All values of formation energy, mean nearest-neighbour distance and density in this table come from MACE-MPA-0 calculations performed with MACE 0.3.16 on 17 crystals of space group P3m1 that contain phosphorus.

```
crystal,formation energy (eV/atom),mean nearest-neighbour distance (Å),density (g/cm³)
Al2Ga2PN3,-0.75,1.99,4.251
Ga7InP8,-0.38,2.40,4.069
GaIn3As2P2,-0.26,2.56,4.859
Ga2InP3,-0.33,2.42,4.207
In6AsP2N3,0.05,2.31,5.653
HgSiPN,0.09,2.01,6.374
Ga2InAs2P,-0.29,2.47,4.874
AlGa5Sb3P3,-0.25,2.47,4.580
Al8Sb3P2N3,-0.38,2.22,3.799
Ga3SbP2,-0.28,2.42,4.603
Ga2InAsP2,-0.32,2.45,4.553
EuZn2AsP,-0.72,2.61,6.162
Ga6Sb2As3P,-0.04,2.65,6.247
In6AsP5,-0.23,2.59,4.680
Al2GaP3,-0.56,2.38,2.885
InB2PN2,-0.10,1.66,4.946
Al3Ga3AsP5,-0.51,2.39,3.372
```

In most cases, a higher density goes together with a higher formation energy. Compared with AlGa5Sb3P3, EuZn2AsP has a higher density (6.162 g/cm³ vs. 4.580 g/cm³) and still a lower formation energy (-0.72 eV/atom vs. -0.25 eV/atom), contrary to the trend. The lowest density is found for Al2GaP3 (2.885 g/cm³), the highest density for HgSiPN (6.374 g/cm³). The 5 crystals that contain aluminium have a mean density of 3.777 g/cm³, compared with 5.102 g/cm³ for the rest.